Calculations with PET-OMAD-S, performed in UPET, provide the volume per atom, transverse speed of sound and density of 8 crystals that contain barium, which are shown in the table.

| crystal | structure | volume per atom (Å³) | transverse speed of sound (km/s) | density (g/cm³) |
|---|---|---|---|---|
| BaAgTeF | P4/nmm | 24.03 | 1.520 | 6.767 |
| BaSnO3 | cubic perovskite | 14.05 | 3.627 | 7.189 |
| Ba2TeSe | P4/mmm | 38.77 | 1.873 | 5.152 |
| BaGaGeH | P3m1 | 20.59 | 2.324 | 5.661 |
| BaCaPd4Bi4 | I4/mmm | 25.41 | 1.347 | 9.403 |
| Ba2TiNbO6 | Fm-3m | 13.09 | 3.989 | 6.490 |
| BaSn | Cmcm | 38.18 | 1.459 | 5.567 |
| BaHfInSi2 | Cmmm | 23.38 | 1.767 | 6.914 |

A larger volume per atom usually goes together with a lower transverse speed of sound in this table. A case that does not fit is that of Ba2TeSe and BaAgTeF. The volume per atom is 38.77 Å³ for Ba2TeSe and 24.03 Å³ for BaAgTeF, and the transverse speed of sound is 1.873 km/s and 1.520 km/s, so the crystal with the larger volume per atom here has the higher transverse speed of sound. Among the crystals in the table, Ba2TiNbO6 has the highest transverse speed of sound, at 3.989 km/s, and BaCaPd4Bi4 the lowest, at 1.347 km/s.

It should be kept in mind that such calculations do not establish whether each of these crystals can be synthesized. Some are known only as theoretical structures.